Density, band gap and volume per atom across crystals of space group C2/m

Below are PBEsol values of density, band gap and volume per atom for 15 crystals of space group C2/m, obtained with Quantum ESPRESSO 7.5.

| crystal | density (g/cm³) | band gap (eV) | volume per atom (Å³) |
|---|---|---|---|
| MgZnO2 | 5.30 | 2.19 | 9.54 |
| Li5NbO5 | 3.26 | 3.15 | 9.60 |
| LiN3 | 1.91 | 3.67 | 10.62 |
| NbMoO4 | 6.29 | 0.00 | 11.13 |
| Ti2V2CN | 5.41 | 0.00 | 11.44 |
| TaNb3O8 | 6.98 | 0.00 | 11.66 |
| YScIn2N4 | 6.89 | 1.87 | 12.65 |
| NiPtRu2 | 14.48 | 0.00 | 13.07 |
| Pd2RhIr | 14.92 | 0.00 | 14.13 |
| La4B2N5 | 6.70 | 0.00 | 14.57 |
| BaCO3 | 4.24 | 4.29 | 15.47 |
| AgNbO3 | 5.13 | 1.33 | 16.10 |
| RbCu3S2 | 5.26 | 0.46 | 17.91 |
| LiNbS3 | 3.45 | 0.39 | 18.87 |
| Sr2CaMgCu4Sb4 | 5.98 | 0.00 | 22.68 |

A higher density tends to go with a smaller band gap. An exception is MgZnO2: its density is higher than that of LiNbS3 (5.30 g/cm³ against 3.45 g/cm³), yet its band gap is larger (2.19 eV against 0.39 eV).